Results for scandium vacancies: defect formation energy and maximum atomic spin moment

Using SIESTA 5.4.2 with PBE, we computed the defect formation energy and maximum atomic spin moment of 6 scandium vacancies. The table gives the values.

| crystal | crystal structure | defect | defect formation energy (eV) | max. spin moment of an atom (μB) |
|---|---|---|---|---|
| ScAgO2 | P6_3/mmc | Sc vacancy, cell of 31 atoms | 12.608 | 0.379 |
| Sc2ZnO4 | R3m | Sc vacancy (5-fold site), cell of 27 atoms | 12.136 | 0.410 |
| Sc2O3 | C2/m | Sc vacancy (site 3 of 3), cell of 44 atoms | 12.552 | 0.486 |
| ScAl2GaO6 | R3 | Sc vacancy, cell of 39 atoms | 12.705 | 0.492 |
| ScAlO3 | R3c | Sc vacancy, cell of 39 atoms | 12.725 | 0.497 |
| ScNbO4 | Pmc2_1 | Sc vacancy, cell of 23 atoms | 13.338 | 0.562 |

The maximum atomic spin moment ranged from 0.379 μB for the Sc vacancy in ScAgO2 to 0.562 μB for the Sc vacancy in ScNbO4. There was a general trend in the table for the maximum atomic spin moment to be larger when the defect formation energy was higher. The Sc vacancy in ScAgO2 and the Sc vacancy in Sc2ZnO4 went against the tendency. The defect formation energy was higher for the Sc vacancy in ScAgO2 (12.608 eV) than for the Sc vacancy in Sc2ZnO4 (12.136 eV), while the maximum atomic spin moment of the Sc vacancy in ScAgO2 (0.379 μB) was smaller than that of the Sc vacancy in Sc2ZnO4 (0.410 μB).